The following table collects calculated values of the band gap, density of states near the Fermi level and surface energy for 10 films that contain selenium. Each value was obtained with PBEsol, as implemented in VASP 6.6.1.

| crystal | crystal structure | film | band gap (eV) | DOS within 0.2 eV of the Fermi level (states/eV per atom) | surface energy (J/m²) |
|---|---|---|---|---|---|
| Cd3Se2S(10-10) | P-3m1 | 10.2 Å | 0.0 | 0.07 | 0.64 |
| CdSe(001) | rock salt | 11.3 Å | 0.0 | 0.18 | 0.30 |
| PdSe2(001) | Pa-3 | 9.4 Å | 0.0 | 0.41 | 0.35 |
| GeSb2Te2Se2(10-11) | R-3m | 3.5 Å | 0.0 | 0.45 | 0.42 |
| ScSe(001) | rock salt | 5.4 Å | 0.0 | 0.52 | 0.37 |
| MnSe(10-10) | NiAs type | 13.1 Å | 0.0 | 0.66 | 0.62 |
| Co3Se4(001) | C2/m | 15.8 Å | 0.0 | 0.83 | 1.28 |
| Pd7Se2(010) | P2_1/c | 5.3 Å | 0.0 | 0.90 | 1.16 |
| Ni6SiSe2(100) | I4mm | 5.3 Å | 0.0 | 0.92 | 1.54 |
| FeCo2Se4(001) | C2/m | 5.3 Å | 0.0 | 0.92 | 1.00 |

The surface energy ranges from 0.30 J/m² for CdSe(001) to 1.54 J/m² for Ni6SiSe2(100). The density of states near the Fermi level and the surface energy tend to increase together. ScSe(001) and Cd3Se2S(10-10) run against this tendency. ScSe(001) has the higher density of states near the Fermi level (0.52 states/eV per atom against 0.07 states/eV per atom), yet its surface energy is lower (0.37 J/m² against 0.64 J/m²).